The table lists the density, mean nearest-neighbour distance and Fermi velocity of 7 crystals that contain rhodium, calculated with RPBE in Quantum ESPRESSO 7.5. The mean atomic mass is not a calculated result. It follows directly from the chemical formula.

| crystal | structure | density (g/cm³) | mean atomic mass (u) | mean nearest-neighbour distance (Å) | mean Fermi velocity (×10⁵ m/s) |
|---|---|---|---|---|---|
| InRh | CsCl type | 10.32 | 108.86 | 2.83 | 3.886 |
| MgRh | CsCl type | 6.73 | 63.61 | 2.73 | 5.848 |
| FeRh | CsCl type | 9.36 | 79.38 | 2.64 | 2.889 |
| Al2RhIr | P4/mmm | 10.47 | 87.27 | 2.62 | 4.384 |
| Al2CuRh | P4/mmm | 6.66 | 55.10 | 2.61 | 6.684 |
| Al2RhRu | P4/mmm | 7.81 | 64.49 | 2.61 | 5.562 |
| AlRh | CsCl type | 7.88 | 64.95 | 2.61 | 5.410 |

The Fermi velocity ranges from 2.889 ×10⁵ m/s for FeRh to 6.684 ×10⁵ m/s for Al2CuRh. As a rule, a higher mean atomic mass goes with a lower Fermi velocity, though not in every case.

Compare InRh (mean atomic mass 108.86 u, Fermi velocity 3.886 ×10⁵ m/s) with FeRh (mean atomic mass 79.38 u, Fermi velocity 2.889 ×10⁵ m/s). The mean atomic mass is higher for InRh, but the Fermi velocity is higher, contrary to the tendency. Among the 4 crystals that contain aluminium, the Fermi velocity averages 5.510 ×10⁵ m/s, and among the others it averages 4.208 ×10⁵ m/s.